Table of density, band gap and volume per atom for crystals that contain zirconium

For 9 crystals that contain zirconium I computed density, band gap and volume per atom at the PBE+U level in SIESTA. The table gives the values.

```
crystal             density (g/cm³)  band gap (eV)  volume per atom (Å³)
ZrTi3O8 (C222)                3.940          2.571                  12.7
ZrGe2S2O4 (P1)                3.719          1.972                  18.1
ZrTiO4 (I-4m2)                4.212          2.506                  13.3
Sr2ZrTiO6 (P4/mmm)            5.030          2.590                  13.5
ZrTi3S6O2 (Amm2)              3.433          0.238                  18.5
ZrHfTi2O8 (P2)                5.136          2.978                  13.3
SrCaZr2O6 (Imm2)              4.878          3.610                  13.8
Zr2HfPb3O9 (Amm2)             8.381          2.619                  14.9
ZrHf2TiO8 (C222)              6.237          3.157                  13.8
```

The largest value of band gap in this set, 3.610 eV, is that of SrCaZr2O6. The smallest, 0.238 eV, is that of ZrTi3S6O2. Crystals with a larger band gap mostly have a higher density as well. This does not hold for SrCaZr2O6 and Zr2HfPb3O9. Although SrCaZr2O6 has the larger band gap (3.610 eV against 2.619 eV), its density of 4.878 g/cm³ is lower than that of Zr2HfPb3O9, 8.381 g/cm³. With band gaps of 2.590 eV and 2.619 eV, Sr2ZrTiO6 and Zr2HfPb3O9 are nearly alike in this respect, but not in density, which is 5.030 g/cm³ and 8.381 g/cm³.